**Minimum direct gap, density and effective hole mass of crystals of three elements**

This table holds the calculated minimum direct gap, density and effective hole mass of 11 crystals of three elements. The calculations were done in CP2K 2026.2 at the LDA level.

| crystal | structure | minimum direct gap (eV) | density (g/cm³) | hole mass (mₑ) |
|---|---|---|---|---|
| Cd5HgTe6 | Cm | 0.417 | 6.294 | 0.09 |
| Cd4HgS5 | Imm2 | 0.497 | 5.500 | 0.17 |
| Sb4Se3S3 | Pmn2_1 | 0.831 | 5.519 | 1.14 |
| NaCoO2 | R-3m | 0.935 | 5.320 | 4.82 |
| In2SeS | P2_1/m | 1.070 | 5.988 | 0.23 |
| Al4BiSb3 | Pmm2 | 1.103 | 4.891 | 0.15 |
| Al2GaAs3 | P3m1 | 1.135 | 4.327 | 0.17 |
| Al2TeSe | P6_3mc | 1.223 | 3.998 | 0.32 |
| Zn5Se2S3 | Cm | 1.457 | 4.844 | 0.32 |
| Zn3SeS2 | I-4m2 | 1.680 | 4.765 | 0.31 |
| Al4As3P | P3m1 | 1.804 | 3.475 | 0.32 |

Cd5HgTe6 has the highest density of all entries (6.294 g/cm³), while Al4As3P has the lowest (3.475 g/cm³). In most cases, the crystal with the larger minimum direct gap has the lower density. An exception: In2SeS has a minimum direct gap of 1.070 eV and Cd4HgS5 one of 0.497 eV, so the minimum direct gap of In2SeS is larger. Even so, the density of In2SeS (5.988 g/cm³) is higher than that of Cd4HgS5 (5.500 g/cm³). Among the entries, 4 crystals contain aluminium. Their density averages 4.173 g/cm³, and that of the other crystals 5.461 g/cm³.